## Crystals of space group R3m compared by density of states near the Fermi level, formation energy and mean nearest-neighbour distance

The values in the following table, the density of states near the Fermi level, formation energy and mean nearest-neighbour distance of 11 crystals of space group R3m, were obtained from PBEsol calculations in VASP.

| crystal | DOS within 0.2 eV of the Fermi level (states/eV per atom) | formation energy (eV/atom) | mean nearest-neighbour distance (Å) |
|---|---|---|---|
| Zr2Hf2N3 | 0.6 | −1.6920 | 2.2423 |
| HfNb2V2N5 | 0.6 | −1.3237 | 2.1305 |
| ZrMoSiC | 0.4 | −0.4514 | 2.2850 |
| PtPbTeSe | 0.4 | −0.2539 | 2.7589 |
| AlCdAuSe4 | 0.4 | −0.3042 | 2.5169 |
| Li4MgRh2Pb | 0.3 | −0.2363 | 2.6774 |
| InAgO3 | 0.3 | −0.7628 | 2.0518 |
| AlAgAu5Sn | 0.3 | −0.1039 | 2.7582 |
| Si5GeC2 | 0.2 | 0.3068 | 2.0739 |
| AlB4As2P3 | 0.1 | −0.1486 | 2.0312 |
| In2SbAs | 0.0 | −0.1132 | 2.6857 |

Among these crystals, Zr2Hf2N3 has the lowest formation energy, −1.6920 eV/atom, and Si5GeC2 the highest, 0.3068 eV/atom. Crystals with a higher formation energy tend to have a lower density of states near the Fermi level. One exception is PtPbTeSe, which has a higher formation energy than InAgO3 (−0.2539 eV/atom against −0.7628 eV/atom) but a higher density of states near the Fermi level (0.4 states/eV per atom against 0.3 states/eV per atom).